Below are calculated values of the Poisson's ratio, estimated Vickers hardness and mean nearest-neighbour distance for 12 crystals of two elements, obtained with GFN1-xTB in tblite 0.8.0.

```
crystal    structure  Poisson's ratio  estimated Vickers hardness (GPa)  mean nearest-neighbour distance (Å)
BN       zinc blende            0.147                                54                                 1.56
SiC3           P-4m2            0.214                                33                                 1.70
SiC3            Imm2            0.219                                31                                 1.64
SiC       I2_12_12_1            0.311                                13                                 1.82
Ge3C           P-4m2            0.290                                 7                                 2.23
Si5Sn         P2_1/m            0.296                                 6                                 2.42
AlP      zinc blende            0.269                                 6                                 2.41
Ge7Sn          P-43m            0.311                                 5                                 2.52
Ge7Sn3          Imm2            0.306                                 4                                 2.49
Si5Sn         Cmc2_1            0.321                                 4                                 2.42
Si5Sn3         P-43m            0.342                                 4                                 2.47
GaAs            R-3m            0.276                                 4                                 2.50
```

Across the table, the mean nearest-neighbour distance ranges from 1.56 Å for BN to 2.52 Å for Ge7Sn. As a rule, though not in every case, the crystals with a larger mean nearest-neighbour distance are those with a lower estimated Vickers hardness. Ge7Sn and Si5Sn (Cmc2_1) run against this tendency. Although the mean nearest-neighbour distance of Ge7Sn is larger, 2.52 Å as against 2.42 Å, its estimated Vickers hardness (5 GPa) is higher than that of Si5Sn (Cmc2_1) (4 GPa).